For 13 crystals of space group P2/m that contain silicon, we calculated the density and volume per atom. The calculations used PET-OMat-S and were carried out in UPET. The mean atomic mass needs no simulation. Each formula determines it.

```
crystal      density (g/cm³)  volume per atom (Å³)  mean atomic mass (u)
MgAlSi4                2.430                  18.6                 27.27
Si3C                   2.628                  15.2                 24.07
TiSi3O8                4.145                   8.7                 21.68
Si3GeO8                4.663                   8.5                 23.74
Ti4Si3Ge               4.785                  15.1                 43.54
CoNiMo2Si8             5.125                  14.4                 44.52
Ti2SiGe                5.282                  15.4                 49.11
HfNi2MoSi8             5.649                  15.1                 51.38
HfSi3O8                5.913                   9.1                 32.56
Y2Fe3Ru3Si4            6.958                  15.1                 63.41
NiIr2RuSi8             7.092                  15.0                 64.07
TiTaRu2Si4             7.716                  14.6                 67.91
Hf3SiO8                8.305                  11.5                 57.63
```

Knowing the density of a crystal here says little about its volume per atom. Density is mass per volume, counted atom by atom. The mean atomic mass in u, divided by the volume per atom in Å³, gives it. A factor of 1.6605 turns that into g/cm³. MgAlSi4 has the largest volume per atom in the table. The smallest belongs to Si3GeO8. Split the table in two. The 4 crystals that contain oxygen average 9.4 Å³ in volume per atom, and the remaining ones average 15.4 Å³.